The table below collects the lattice parameter a and elastic constant C12 of 16 crystals with the zinc-blende structure, all of them calculated with PBE in Quantum ESPRESSO 7.5.

```json
[
  {"crystal": "MgTe", "a (Å)": 6.51, "C12 (GPa)": 29},
  {"crystal": "HgSe", "a (Å)": 6.26, "C12 (GPa)": 37},
  {"crystal": "InAs", "a (Å)": 6.19, "C12 (GPa)": 38},
  {"crystal": "CdS", "a (Å)": 5.94, "C12 (GPa)": 47},
  {"crystal": "TaGe", "a (Å)": 5.85, "C12 (GPa)": 85},
  {"crystal": "MgS", "a (Å)": 5.70, "C12 (GPa)": 48},
  {"crystal": "BeTe", "a (Å)": 5.66, "C12 (GPa)": 37},
  {"crystal": "BSb", "a (Å)": 5.27, "C12 (GPa)": 55},
  {"crystal": "CdO", "a (Å)": 5.15, "C12 (GPa)": 87},
  {"crystal": "ScN", "a (Å)": 4.89, "C12 (GPa)": 124},
  {"crystal": "TaC", "a (Å)": 4.83, "C12 (GPa)": 176},
  {"crystal": "BAs", "a (Å)": 4.82, "C12 (GPa)": 64},
  {"crystal": "TiC", "a (Å)": 4.73, "C12 (GPa)": 151},
  {"crystal": "MgO", "a (Å)": 4.61, "C12 (GPa)": 100},
  {"crystal": "BP", "a (Å)": 4.55, "C12 (GPa)": 73},
  {"crystal": "BN", "a (Å)": 3.62, "C12 (GPa)": 167}
]
```

Of the crystals listed, MgTe has the largest lattice parameter a, 6.51 Å, and BN the smallest, at 3.62 Å. The elastic constant C12 broadly moves against the lattice parameter a, so that crystals whose lattice parameter a is larger tend to have an elastic constant C12 that is lower. The tendency does not hold everywhere. Compared with BP, ScN has the larger lattice parameter a (4.89 Å against 4.55 Å) but an elastic constant C12 that is higher, 124 GPa against 73 GPa.